**Computed volume per atom and density of crystals of two elements**

Here we list volume per atom and density for 15 crystals of two elements. The calculations used PBEsol+D3(BJ) and were run in GPAW 26.7.0.

| crystal | structure | volume per atom (Å³) | density (g/cm³) |
|---|---|---|---|
| TaC | rock salt | 10.7 | 14.93 |
| HfC | rock salt | 12.1 | 13.12 |
| PtSe2 | CdI2 type | 18.8 | 10.42 |
| Nb3Sn | Pm-3n | 17.4 | 9.47 |
| AlCu3 | Fm-3m | 11.6 | 7.79 |
| SnTe | rock salt | 29.6 | 6.92 |
| SbAs | R3m | 23.7 | 6.90 |
| HfS2 | CdI2 type | 20.3 | 6.63 |
| Ti2Co | cubic Laves | 13.4 | 6.38 |
| CdSe | wurtzite | 27.2 | 5.85 |
| SrO | rock salt | 16.4 | 5.23 |
| Ti3Si | Fm-3m | 14.3 | 4.98 |
| BaAl4 | I4/mmm | 22.2 | 3.67 |
| TiAl3 | Cu3Au type | 14.8 | 3.61 |
| SiO2 | P6_422 | 13.9 | 2.39 |

Among these crystals, the volume per atom of SnTe is largest, at 29.6 Å³. The volume per atom of TaC is smallest, at 10.7 Å³. Knowing the volume per atom of a crystal here does not help predict its density. Density is the mean atomic mass divided by the volume per atom. With mass in u and volume in Å³, multiply by 1.6605 to get g/cm³.